# Crystals of space group I-4m2 that contain nitrogen: elastic constant C11, elastic constant C12 and Young's modulus

For 9 crystals of space group I-4m2 that contain nitrogen, elastic constant C11, elastic constant C12 and Young's modulus were computed at the PET-OMAD-S level with UPET 0.3.1, as listed below.

| crystal | C11 (GPa) | C12 (GPa) | Young's modulus (GPa) |
|---|---|---|---|
| Al3PN2 | 228.56 | 83.3 | 176.6 |
| AlSnBrN2 | 171.04 | 75.1 | 154.5 |
| B3PN2 | 517.41 | 74.1 | 539.3 |
| AlGa2In2N5 | 287.09 | 63.4 | 193.8 |
| Al2GaP2N | 206.49 | 49.1 | 148.4 |
| In5AsP2N2 | 141.63 | 40.5 | 87.3 |
| AlIn2As2N | 140.26 | 35.6 | 93.9 |
| B7PN6 | 706.88 | 31.6 | 699.6 |
| GaIn4As4N | 117.67 | 31.0 | 77.0 |

As a rule, the entries with higher Young's moduli also show higher elastic constants C11. AlSnBrN2 and Al2GaP2N go against this: AlSnBrN2 has the higher Young's modulus (154.5 GPa against 148.4 GPa), yet its elastic constant C11 is lower, 171.04 GPa against 206.49 GPa. Of all entries, B7PN6 reaches the highest Young's modulus (699.6 GPa), while GaIn4As4N has the lowest (77.0 GPa). 3 entries contain arsenic. Their Young's modulus averages 86.1 GPa, compared with 318.7 GPa for the others.